For 11 crystals of space group R3m that contain nitrogen, the volume per atom and elastic constant C12 were computed with UPET 0.3.1 using PET-OMat-S. The values are collected in the table below.

\begin{tabular}{lrr}
\hline
crystal & volume per atom (Å³) & C12 (GPa) \\
\hline
ZrHf2N2 & 14.2 & 96.8 \\
Hf2TiNb2N5 & 11.0 & 166.2 \\
Al4InAs4N & 21.8 & 569.6 \\
B4AsPN2 & 9.3 & 108.7 \\
ZnSiN2 & 10.8 & 100.0 \\
Al2InB2N5 & 9.7 & 220.3 \\
TiNb4CN4 & 10.9 & 169.9 \\
Zr2Ti2CN3 & 11.1 & 144.5 \\
InBSbN & 17.7 & 52.4 \\
ScAl2InN4 & 10.3 & 135.8 \\
Al2In5Sb2N5 & 18.8 & 53.1 \\
\hline
\end{tabular}

At the upper end of the elastic constant C12 values stands Al4InAs4N with 569.6 GPa. The lower end is held by InBSbN, with 52.4 GPa. No clear relation between volume per atom and elastic constant C12 emerges from this table. A mean elastic constant C12 of 244.7 GPa holds for the 4 crystals that contain aluminium, and one of 119.8 GPa for all other entries.